Using CP2K with PBE+D3(BJ), minimum direct gap, mean nearest-neighbour distance and effective electron mass were computed for 15 crystals that contain silicon, and these values make up the table below.

```
crystal            minimum direct gap (eV)  mean nearest-neighbour distance (Å)  electron mass (mₑ)
SiO2 (P6_3/mmc)                      6.716                               1.6133               0.966
Si2GeO6 (C222)                       4.531                               1.6321               0.552
SnSiO4 (I-4)                         3.516                               1.6945               0.606
SiS2 (Ibam)                          2.899                               2.1390               0.931
Si3Ge2SnN8 (Pm)                      2.673                               1.7808               0.388
SnSiO4 (F222)                        2.582                               1.7368               0.613
Si5SnC6 (P31m)                       2.510                               1.9020               0.376
Li2CdSiSe4 (I-4)                     2.479                               2.3947               0.259
SnSiO4 (P2)                          2.098                               1.7281               0.451
SiGeSn2O8 (Pm)                       1.097                               1.9113               0.206
ZnSiO3 (Cm)                          1.015                               1.7464               0.315
SiGeSn2O8 (Cmm2)                     1.005                               1.8865               0.200
SiSn3O8 (Cmmm)                       0.744                               1.9241               0.177
Ba3Si2 (P4_32_12)                    0.463                               2.9988               1.478
CdCu2SiSe4 (I-4)                     0.377                               2.3887               0.061
```

Of all entries, Ba3Si2 shows the largest mean nearest-neighbour distance (2.9988 Å), while SiO2 shows the smallest (1.6133 Å). As a rule, though not without exceptions, a larger minimum direct gap goes with a smaller mean nearest-neighbour distance in this table. Compare SiS2 with ZnSiO3. With 2.899 eV against 1.015 eV, SiS2 has the larger minimum direct gap, and still its mean nearest-neighbour distance is larger: 2.1390 Å against 1.7464 Å. We find a further exception in Li2CdSiSe4 and SiGeSn2O8 (Cmm2). Although Li2CdSiSe4 has the larger minimum direct gap of the two, 2.479 eV compared with 1.005 eV, its mean nearest-neighbour distance (2.3947 Å) is larger than that of SiGeSn2O8 (Cmm2) (1.8865 Å). As for making these crystals, the calculations leave the question open. Some of them exist only on paper.